GPAW was used with PBE for all entries. The table holds work function, density of states near the Fermi level and surface energy. It covers 9 films with (100) faces.

```
crystal         crystal structure    film  work function (eV)  DOS within 0.2 eV of the Fermi level (states/eV per atom)  surface energy (J/m²)
Hf3CN2(100)                  C2/m   4.9 Å                3.75                                                       0.63                  3.486
TiAl2(100)                   Cmmm   5.9 Å                4.18                                                       0.70                  1.723
TiNbP2(100)                  Imm2   5.0 Å                4.25                                                       0.81                  2.327
TiNiSi(100)                P4/nmm   7.2 Å                4.26                                                       1.06                  2.386
Al5Co2Rh3(100)               C2/m  12.0 Å                4.52                                                       0.46                  2.169
Pt2SiGe(100)               Pmn2_1   9.1 Å                4.80                                                       0.41                  1.256
Ni3Mo(100)                   Pmmn   6.4 Å                4.96                                                       1.05                  2.253
OsB2(100)                    Pmmn   7.2 Å                5.07                                                       0.29                  2.568
IrO2(100)                P4_2/mnm  11.4 Å                6.18                                                       0.82                  1.926
```

Among these crystals, IrO2(100) has the largest work function. Hf3CN2(100) has the smallest one. There is no clear trend between the work function and the surface energy. High and low values are mixed. Split the table into two groups. The 3 crystals that contain titanium have a mean work function of 4.23 eV. The rest average 4.88 eV.